# Debye temperature and volume per atom for a set of crystals that contain oxygen

Using MACE 0.3.16 with MACE-MPA-0, I obtained Debye temperature and volume per atom for 10 crystals that contain oxygen. These are listed in the table.

```
crystal,elastic Debye temperature (K),volume per atom (Å³)
TaBO4 (I4_1/amd),704.34,9.03
TaNbCu2O6 (R-3),445.62,11.47
TaFeO4 (P2_1/c),527.06,11.51
TaNbAl2O8 (Cm),545.54,12.37
LaRu2BiO6 (R3),306.99,12.71
LuTaO4 (C2),365.63,12.76
GaIn2Cu3O6 (P-3m1),360.90,13.40
Sr3Hf2TaO9 (P4/mmm),473.22,13.93
SrPtTeO6 (P312),345.48,14.83
LaAuO2 (Pnnm),231.42,17.44
```

I find the largest volume per atom for LaAuO2 (17.44 Å³) and the smallest for TaBO4 (9.03 Å³). Sorting by Debye temperature shows a tendency: the crystals with a higher Debye temperature mostly have a smaller volume per atom.

Sr3Hf2TaO9 and LaRu2BiO6 are an exception. Sr3Hf2TaO9 has the higher Debye temperature (473.22 K against 306.99 K). Yet its volume per atom is larger, at 13.93 Å³ against 12.71 Å³. I also find the tendency broken by TaNbAl2O8 and TaNbCu2O6. The Debye temperature of TaNbAl2O8 is higher, 545.54 K compared with 445.62 K, but its volume per atom of 12.37 Å³ is larger than the 11.47 Å³ of TaNbCu2O6. Whether every crystal listed here can actually be made is not settled by calculations of this kind. Some are known only on paper.